Below are 6 films that contain sulfur with their minimum direct gap and electron affinity. All values are calculated, with sX-LDA in VASP 6.6.1. For the structures I relied on a prior relaxation with PBEsol.

| crystal | crystal structure | film | minimum direct gap (eV) | electron affinity (eV) |
|---|---|---|---|---|
| Zn7Al7As2P5S7(11-20) | – | 13 Å, As at the surface | 2.36 | 4.18 |
| Zn7Al7P5S7N2(11-20) | – | 13 Å, N at the surface | 2.33 | 3.60 |
| Ga10Hg5Se6S4(010) | – | 9 Å, S at the surface | 1.08 | 4.28 |
| Sn2PbS3(11-20) | P-3m1 | 4.1 Å | 1.85 | 3.48 |
| Zn7Al7Sb2P5S7(11-20) | – | 13 Å, Sb at the surface | 2.01 | 4.13 |
| ZnAlPS(11-20) | – | 13 Å, P at the surface | 2.38 | 4.17 |

Knowing the minimum direct gap of a crystal in this table tells little about its electron affinity. Of the crystals listed, ZnAlPS(11-20) has the largest minimum direct gap (2.38 eV) and Ga10Hg5Se6S4(010) the smallest minimum direct gap (1.08 eV).